Band gap and effective hole mass for a set of crystals of space group I4/mcm

What follows is a table of 8 crystals of space group I4/mcm with their band gap and effective hole mass, each value calculated with PBEsol in SIESTA 5.4.2.

```
crystal    band gap (eV)  hole mass (mₑ)
KInTe2               0.9           0.564
NaGaSe2              1.5           0.581
RbInTe2              1.0           0.667
Ba4NaSb3O            0.6           0.673
NaGaS2               2.4           0.718
PbZrO3               2.0           0.742
CaTiO3               2.3           1.925
SrZrO3               3.6           2.323
```

The largest effective hole mass belongs to SrZrO3 and the smallest effective hole mass belongs to KInTe2, with values of 2.323 mₑ and 0.564 mₑ. The band gap and the effective hole mass broadly go together here, so that a larger band gap usually comes with a larger effective hole mass.

NaGaSe2 and Ba4NaSb3O go against the trend. With a band gap of 1.5 eV, NaGaSe2 lies above Ba4NaSb3O at 0.6 eV, while its effective hole mass is smaller, at 0.581 mₑ against 0.673 mₑ. Averaged over the 4 crystals that contain oxygen, the effective hole mass is 1.416 mₑ, compared with 0.632 mₑ for the rest.